**Crystals of space group P3m1 that contain oxygen: band gap and volume per atom**

The table lists the band gap and volume per atom of 6 crystals of space group P3m1 that contain oxygen, which we calculate with r2SCAN in VASP 6.6.1.

| crystal | band gap (eV) | volume per atom (Å³) |
|---|---|---|
| AlCuO2 | 0.000 | 10.99 |
| LiYSO | 2.551 | 17.70 |
| ZnCuO2 | 0.000 | 11.60 |
| Zn2HgO3 | 0.000 | 13.49 |
| LiYTeO | 0.557 | 21.34 |
| LiYSeO | 1.812 | 18.91 |

The band gap drops at every step of the series LiYSO 2.551 eV, LiYSeO 1.812 eV, LiYTeO 0.557 eV. A larger volume per atom tends to go with a larger band gap in this set.

An exception is LiYTeO, whose volume per atom of 21.34 Å³ is larger than that of LiYSO (17.70 Å³), while its band gap, 0.557 eV, is smaller than that of LiYSO, 2.551 eV. For the 3 crystals that contain yttrium, the mean band gap is 1.640 eV, while the remaining crystals average 0.000 eV.